# Results for point defects in crystals that contain yttrium: defect formation energy and maximum shift of a host atom

The table lists the defect formation energy and maximum shift of a host atom of 14 point defects in crystals that contain yttrium, as calculated with PBEsol in VASP.

| crystal | crystal structure | defect | defect formation energy (eV) | max. shift of a host atom (Å) |
|---|---|---|---|---|
| YSc3InN5 | Imm2 | Sc vacancy (site 2 of 3), cell of 29 atoms | 9.4 | 0.191 |
| YSe | rock salt | Y interstitial, cell of 33 atoms | 9.4 | 0.871 |
| KYSO | Pmm2 | O vacancy, cell of 31 atoms | 6.1 | 0.216 |
| Y2ScAlN4 | R3m | N vacancy (next to 6 Y), cell of 31 atoms | 3.8 | 0.059 |
| Y4AlInN6 | P3m1 | N vacancy (site 4 of 6), cell of 35 atoms | 3.1 | 0.199 |
| YInN2 | R-3m | N vacancy, cell of 27 atoms | 3.0 | 0.073 |
| YIn2N3 | P-3m1 | N vacancy (next to 3 In and 3 Y), cell of 23 atoms | 2.8 | 0.065 |
| LaYCu2Sb4 | P4mm | B interstitial, cell of 33 atoms | 2.5 | 0.304 |
| YSc2In2N5 | Cm | N vacancy (next to 3 In and 3 Sc), cell of 29 atoms | 2.3 | 0.161 |
| YTaO4 | P2/c | H interstitial, cell of 25 atoms | 2.1 | 0.189 |
| YAl2N3 | Cmc2_1 | Li interstitial, cell of 37 atoms | 1.9 | 0.201 |
| LaYCl6 | P-6 | O interstitial, cell of 25 atoms | 0.5 | 0.836 |
| YSc2N3 | P2/m | Y-on-Sc antisite (site 1 of 3), cell of 24 atoms | 0.4 | 0.068 |
| Y2PCl3 | P4/mmm | Cl interstitial, cell of 25 atoms | −0.4 | 0.421 |

The crystals the Sc vacancy in YSc3InN5 and the H interstitial in YTaO4 have nearly the same maximum shift of a host atom (0.191 Å and 0.189 Å) but clearly different values of defect formation energy (9.4 eV and 2.1 eV). No consistent tendency links the defect formation energy to the maximum shift of a host atom among the listed crystals.